## Volume per atom and formation energy of crystals of space group R3

Each of the 11 crystals of space group R3 below appears with its volume per atom and formation energy. The values come from calculations with PBEsol in GPAW 26.7.0.

| crystal | volume per atom (Å³) | formation energy (eV/atom) |
|---|---|---|
| Sc3AlO6 | 10.73 | -3.440 |
| TiFe2PbO6 | 11.26 | -1.719 |
| ScBN2 | 11.61 | -1.139 |
| Fe2SnPbO6 | 11.85 | -1.300 |
| MgZn4CdO6 | 12.44 | -1.575 |
| Zr3Ge3N8 | 12.47 | -0.713 |
| Ge3Sn3N8 | 13.03 | 0.112 |
| Ir4Si3Ge | 13.52 | -0.513 |
| Ti3Nb3SnSb | 17.59 | -0.345 |
| AgAu3Sn4 | 21.35 | -0.126 |
| ZnCdSi2Se6 | 21.57 | -0.368 |

- Ge3Sn3N8 has the highest formation energy in the table, 0.112 eV/atom, and Sc3AlO6 the lowest, -3.440 eV/atom.
- On the whole, the volume per atom grows with the formation energy: where the formation energy is higher, the volume per atom is mostly larger too.
- Compare Ge3Sn3N8 with ZnCdSi2Se6: the formation energy of Ge3Sn3N8, 0.112 eV/atom, exceeds that of ZnCdSi2Se6, -0.368 eV/atom, yet the volume per atom of Ge3Sn3N8, 13.03 Å³, is smaller than the 21.57 Å³ of ZnCdSi2Se6.
- Another pair runs against the tendency. Although ScBN2 shows the higher formation energy (-1.139 eV/atom, compared with -1.575 eV/atom for MgZn4CdO6), its volume per atom of 11.61 Å³ is smaller than that of MgZn4CdO6 (12.44 Å³).
- A mean formation energy of -2.009 eV/atom characterizes the 4 crystals that contain oxygen, while the remaining crystals average -0.442 eV/atom.

Some of these crystals exist only on paper, and calculations of this kind do not show whether all of them can be made.